For 12 crystals that contain magnesium, the net spin moment per atom and volume per atom were calculated with PBE+U using VASP, and the results are collected in the table below.

| crystal | structure | net moment per atom (μB) | volume per atom (Å³) |
|---|---|---|---|
| Eu2Mg3Sb4 | Cmce | 1.542 | 27.64 |
| Cs4MgFe3F12 | R-3m | 0.200 | 17.07 |
| KMgVF6 | Imma | 0.222 | 15.81 |
| Ba3MgVO6 | C2/c | 0.000 | 15.58 |
| MgFe6O8 | Fm-3m | 1.467 | 13.90 |
| MgMn2F8 | I422 | 0.000 | 12.50 |
| Y2MgVO6 | P2_1/c | 0.100 | 11.47 |
| Mg3FeRhO6 | C2/c | 0.000 | 11.28 |
| MgZnFe4O8 | R3m | 0.714 | 10.97 |
| Mg3Mn3CoO8 | C2/m | 0.274 | 10.49 |
| Mg3FeNi8O16 | R3m | 0.500 | 10.44 |
| Mg2AlCoO5 | Ima2 | 0.000 | 9.82 |

The volume per atom does not appear to follow the net spin moment per atom in any consistent way here.